Calculated mean nearest-neighbour distance and formation energy of crystals of three elements

The table lists mean nearest-neighbour distance and formation energy for 8 crystals of three elements. All values were calculated with MACE-MPA-0 in MACE.

| crystal | structure | mean nearest-neighbour distance (Å) | formation energy (eV/atom) |
|---|---|---|---|
| VNi3Si4 | Pm | 2.339 | -0.4015 |
| Ga7Sb3P4 | R3m | 2.452 | -0.2457 |
| In2Ni2Au | P3m1 | 2.614 | -0.1642 |
| Hf2In2O7 | C2/m | 2.008 | -2.6763 |
| LaAl4Co | Pmma | 2.559 | -0.5267 |
| LiTaRu2 | Heusler | 2.653 | -0.1933 |
| Fe3Co2Ni | Cmmm | 2.468 | -0.0144 |
| BaSiO3 | P2_12_12_1 | 1.838 | -3.1272 |

- LiTaRu2 has the largest mean nearest-neighbour distance in the table, at 2.653 Å. BaSiO3 has the smallest, at 1.838 Å.
- Where the mean nearest-neighbour distance is larger, the formation energy is mostly higher too.
- An exception: LaAl4Co has a larger mean nearest-neighbour distance than Ga7Sb3P4 (2.559 Å against 2.452 Å), yet its formation energy of -0.5267 eV/atom is lower than the -0.2457 eV/atom of Ga7Sb3P4.
- LiTaRu2 and Fe3Co2Ni also break the trend. The mean nearest-neighbour distance is larger for LiTaRu2: 2.653 Å against 2.468 Å. The formation energy of LiTaRu2 is nevertheless lower than that of Fe3Co2Ni, at -0.1933 eV/atom against -0.0144 eV/atom.